The values below are calculated with PBEsol in the unnamed code and cover the elastic constant C12 and shear modulus of 11 crystals of space group I4_1md.

```
crystal,C12 (GPa),shear modulus (GPa)
NbN,158.3,249
TiMoC,142.4,83
TiNbCN,128.3,204
HfNbCN,127.5,189
ZrNbCN,124.5,182
LaIrGe,70.6,23
VSiO4,63.9,148
LaAlGe,55.5,53
InIrO4,44.3,58
Al2TeS2,9.2,20
In2TeS2,7.7,11
```

The highest shear modulus belongs to NbN, with 249 GPa. At the other end, the shear modulus of In2TeS2 is lowest, with 11 GPa. The elastic constant C12 mostly increases along with the shear modulus: a higher shear modulus usually comes with a higher elastic constant C12. HfNbCN departs from this trend: its shear modulus is higher than that of TiMoC (189 GPa against 83 GPa), yet its elastic constant C12 is lower (127.5 GPa against 142.4 GPa). The mean shear modulus is 206 GPa among the 4 crystals that contain niobium and 57 GPa among the others.